Calculations with BLYP+D3 in SIESTA 5.4.2 gave the band gap and mean nearest-neighbour distance shown below for 9 crystals that contain aluminium. Unlike the other columns, the mean atomic mass is fixed by the formula alone.

| crystal | structure | band gap (eV) | mean nearest-neighbour distance (Å) | mean atomic mass (u) |
|---|---|---|---|---|
| Al2GaPN2 | Cm | 0.56 | 2.01 | 30.45 |
| AlIn3N4 | Cm | 0.35 | 2.05 | 53.43 |
| Al2GaAsP2 | I-4m2 | 1.75 | 2.42 | 43.43 |
| Al2GaAs2P | Cm | 1.54 | 2.44 | 50.75 |
| AlInCu2Se4 | I-4 | 0.38 | 2.45 | 73.10 |
| AlIn3P4 | Cm | 0.86 | 2.50 | 61.92 |
| AlIn3As4 | Cm | 0.00 | 2.60 | 83.89 |
| AlInCu2Te4 | I-4 | 0.52 | 2.64 | 97.41 |
| AlIn3Sb4 | Cm | 0.00 | 2.81 | 107.31 |

For the 6 crystals that contain indium, the mean band gap is 0.35 eV, compared with 1.28 eV for the others. Crystals with a higher mean atomic mass mostly have a smaller band gap. The tendency does not hold for Al2GaAs2P and Al2GaPN2. Although Al2GaAs2P has the higher mean atomic mass, 50.75 u against 30.45 u, its band gap of 1.54 eV is larger than the 0.56 eV of Al2GaPN2.